For 10 crystals that contain iron the calculated density of states near the Fermi level, degree of spin polarisation near the Fermi level and net spin moment per atom are given below. The calculations used PW91 and were run in FLEUR MaX-R8.1. These calculations start from structures relaxed earlier with PBE. The mean atomic masses were worked out from the formulas alone.

```
crystal               mean atomic mass (u)  DOS within 0.2 eV of the Fermi level (states/eV per atom)  degree of spin polarisation (%)  net moment per atom (μB)
TiFeP (half-Heusler)                  44.9                                                        1.5                             15.7                       0.1
FeCoMo4B4 (P4/m)                      54.2                                                        0.6                             20.0                       0.2
TiFeH2 (Pmma)                         26.4                                                        0.7                             12.7                       0.3
FeAgPd6 (P4/mmm)                     100.3                                                        1.0                             28.3                       0.6
TiFeO3 (R-3)                          30.3                                                        0.4                            100.0                       0.8
Fe3Cu5 (Pmm2)                         60.7                                                        0.7                             50.0                       1.0
FePd2 (P-3m1)                         89.6                                                        0.8                             64.3                       1.2
FeCo2 (P-3m1)                         57.9                                                        1.0                             62.2                       1.9
Fe3Co5 (Pmm2)                         57.8                                                        0.9                             59.2                       2.0
FeCo (Cmmm)                           57.4                                                        0.8                             62.9                       2.2
```

TiFeO3 has the highest degree of spin polarisation near the Fermi level here, at 100.0 %, and TiFeH2 the lowest, at 12.7 %. Crystals with a higher degree of spin polarisation near the Fermi level tend to have a larger net spin moment per atom as well, though not in every case. The tendency does not hold for TiFeO3 and Fe3Co5. Although TiFeO3 has the higher degree of spin polarisation near the Fermi level, 100.0 % compared with 59.2 %, its net spin moment per atom of 0.8 μB is smaller than the 2.0 μB of Fe3Co5.